# Lattice parameter c and density of states near the Fermi level for crystals of space group P4/mbm that contain tin

For 8 crystals of space group P4/mbm that contain tin, the lattice parameter c and density of states near the Fermi level were calculated with PBE in VASP 6.6.1. The values are given below.

| crystal | c (Å) | DOS within 0.2 eV of the Fermi level (states/eV per atom) |
|---|---|---|
| Hf2Ni2Sn | 3.3882 | 0.438 |
| Ga2Ni2Sn | 2.9066 | 0.436 |
| Ge2Sn3 | 3.8479 | 0.490 |
| Sc2Al2Sn | 4.1939 | 0.461 |
| Mg2Ni2Sn | 3.9253 | 0.605 |
| Sc2Ag2Sn | 3.6123 | 0.534 |
| Li2Sc2Sn | 4.4705 | 1.242 |
| Sc2Au2Sn | 3.5492 | 0.446 |

The density of states near the Fermi level of Li2Sc2Sn, 1.242 states/eV per atom, is the highest density of states near the Fermi level in the table. At the other end stands Ga2Ni2Sn with 0.436 states/eV per atom. Where the lattice parameter c is larger, the density of states near the Fermi level is mostly higher too. Against the tendency, the density of states near the Fermi level of Sc2Al2Sn is lower than that of Sc2Ag2Sn (0.461 states/eV per atom against 0.534 states/eV per atom), although Sc2Al2Sn has the larger lattice parameter c (4.1939 Å against 3.6123 Å).